Surface energy, ionisation energy, band gap and mean nearest-neighbour distance for films with (11-20) faces

For each of 8 films with (11-20) faces, the surface energy, ionisation energy, band gap and mean nearest-neighbour distance were calculated using PBE as implemented in GPAW, and the results are collected in the following table.

```
crystal            crystal structure   film  surface energy (J/m²)  ionisation energy (eV)  band gap (eV)  mean nearest-neighbour distance (Å)
AlBAs2(11-20)                    R3m  9.2 Å                   0.52                   4.921           0.43                                2.167
GeTe(11-20)                      R3m  8.4 Å                   0.21                   4.753           0.69                                2.807
CuSi2P3(11-20)                  P3m1  3.7 Å                   0.41                   5.362           0.86                                2.192
InAlN2(11-20)                   P3m1  8.3 Å                   1.32                   5.265           0.93                                1.933
AlInO3(11-20)                    R3c  5.2 Å                   1.11                   6.359           1.51                                1.931
Zn2TeS(11-20)                    R3m  6.2 Å                   0.24                   5.554           1.88                                2.387
ZnCd2TeSe2(11-20)               P3m1  4.4 Å                   0.20                   5.642           1.97                                2.538
Na3BrCl2(11-20)                P-6m2  8.0 Å                   0.22                   6.602           4.24                                2.728
```

The band gap ranges from 0.43 eV for AlBAs2(11-20) to 4.24 eV for Na3BrCl2(11-20). In most cases, a crystal whose ionisation energy is higher also has a band gap that is larger. AlBAs2(11-20) and GeTe(11-20) provide a counterexample. The ionisation energy of AlBAs2(11-20) is higher (4.921 eV against 4.753 eV), but the band gap of AlBAs2(11-20) is smaller (0.43 eV against 0.69 eV).